We run SevenNet 0.13.0 with SevenNet-l3i5+D3(BJ) on 12 crystals that contain selenium and report their calculated transverse speed of sound and bulk modulus in the table.

| crystal | structure | transverse speed of sound (km/s) | bulk modulus (GPa) |
|---|---|---|---|
| Mg3Cd3Se2S4 | Cm | 2.670 | 74 |
| Li2Ga2SeS3 | C2 | 2.361 | 46 |
| Zn8TeSeS6 | Cm | 2.288 | 69 |
| SrSe | rock salt | 2.218 | 46 |
| NaSbSe2 | R-3m | 1.994 | 41 |
| HfTiSe4 | Pc | 1.994 | 73 |
| Hf3TiSe8 | P1 | 1.871 | 67 |
| Mg3Cd3Se5S | P3m1 | 1.820 | 50 |
| Na3AsSe3 | R3c | 1.639 | 25 |
| ZnCdSe2 | P3m1 | 1.605 | 54 |
| Zn3CdHg2Se6 | Cm | 1.466 | 54 |
| InCdAgSe3 | Cm | 1.405 | 49 |

Mg3Cd3Se2S4 shows the highest bulk modulus in the table (74 GPa), while Na3AsSe3 shows the lowest (25 GPa). We find no clear link between the transverse speed of sound and the bulk modulus in this set.